### Films with (11-20) faces: ionisation energy, minimum direct gap and electron affinity

Listed below are 8 films with (11-20) faces together with their ionisation energy, minimum direct gap and electron affinity. The values come from HSE06+D3(BJ)-ATM calculations performed in the unnamed code. All calculations start from structures relaxed with PBE.

| crystal | crystal structure | film | ionisation energy (eV) | minimum direct gap (eV) | electron affinity (eV) |
|---|---|---|---|---|---|
| GaInSb2(11-20) | R3m | 11.4 Å | 4.856 | 1.0 | 3.9 |
| InGaZnO4(11-20) | R3m | 8.4 Å | 7.096 | 3.0 | 4.2 |
| Zn2SeS(11-20) | P3m1 | 9.9 Å | 6.545 | 3.2 | 3.4 |
| CdHgTeS(11-20) | R3m | 4.5 Å | 6.022 | 2.3 | 3.7 |
| GaIn3As4(11-20) | R3m | 8.6 Å | 5.325 | 1.4 | 3.9 |
| Mg3ZnO4(11-20) | R-3m | 4.5 Å | 5.133 | 2.0 | 3.1 |
| Al3In2Sb5(11-20) | R3m | 9.0 Å | 5.131 | 1.7 | 3.8 |
| LaY4N5(11-20) | R-3m | 7.0 Å | 3.108 | 1.6 | 1.5 |

The minimum direct gaps range from 1.0 eV for GaInSb2(11-20) to 3.2 eV for Zn2SeS(11-20). There is a general tendency for the ionisation energy to increase along with the minimum direct gap, with some departures from it.

Al3In2Sb5(11-20) and GaIn3As4(11-20) run counter to this tendency. Al3In2Sb5(11-20) has the larger minimum direct gap of the two, 1.7 eV against 1.4 eV, but a lower ionisation energy, 5.131 eV against 5.325 eV. For the 3 entries that contain zinc, the minimum direct gap averages 2.7 eV. The corresponding mean for the other entries is 1.6 eV.